Table of surface energy, ionisation energy, mean nearest-neighbour distance and minimum direct gap for films that contain gallium

Calculations with PBEsol in the unnamed plane-wave code gave surface energy, ionisation energy, mean nearest-neighbour distance and minimum direct gap for 8 films that contain gallium. The table collects the results.

| crystal | crystal structure | film | surface energy (J/m²) | ionisation energy (eV) | mean nearest-neighbour distance (Å) | minimum direct gap (eV) |
|---|---|---|---|---|---|---|
| NbGaO4(100) | I-4m2 | 5.7 Å | 0.805 | 6.524 | 1.885 | 1.97 |
| Li3AlGa2Se3S3(010) | Cm | 11.0 Å | 0.264 | 5.723 | 2.371 | 2.12 |
| Ga3AlN4(010) | Cm | 6.3 Å | 1.978 | 5.942 | 1.857 | 2.07 |
| Al2GaSb3(11-20) | P3m1 | 10.9 Å | 0.606 | 4.741 | 2.644 | 0.84 |
| GaAlSb2(110) | I-42d | 8.7 Å | 0.594 | 4.711 | 2.645 | 1.09 |
| GaP(110) | zinc blende | 3.8 Å | 0.707 | 5.588 | 2.283 | 1.99 |
| Al4GaSbAs4(11-20) | R3m | 8.2 Å | 0.702 | 5.122 | 2.457 | 1.16 |
| Ga3InSb2AsP(010) | Cm | 4.2 Å | 0.462 | 5.068 | 2.436 | 1.50 |

The minimum direct gap ranges from 0.84 eV for Al2GaSb3(11-20) to 2.12 eV for Li3AlGa2Se3S3(010). In most pairs of crystals, the one with the larger minimum direct gap has the smaller mean nearest-neighbour distance. The tendency fails for Li3AlGa2Se3S3(010) and NbGaO4(100). The minimum direct gap is 2.12 eV for Li3AlGa2Se3S3(010) and 1.97 eV for NbGaO4(100). The mean nearest-neighbour distance is 2.371 Å for Li3AlGa2Se3S3(010) and 1.885 Å for NbGaO4(100), so that of Li3AlGa2Se3S3(010) is larger. The 4 crystals that contain antimony have a mean minimum direct gap of 1.15 eV. For the others the mean is 2.04 eV.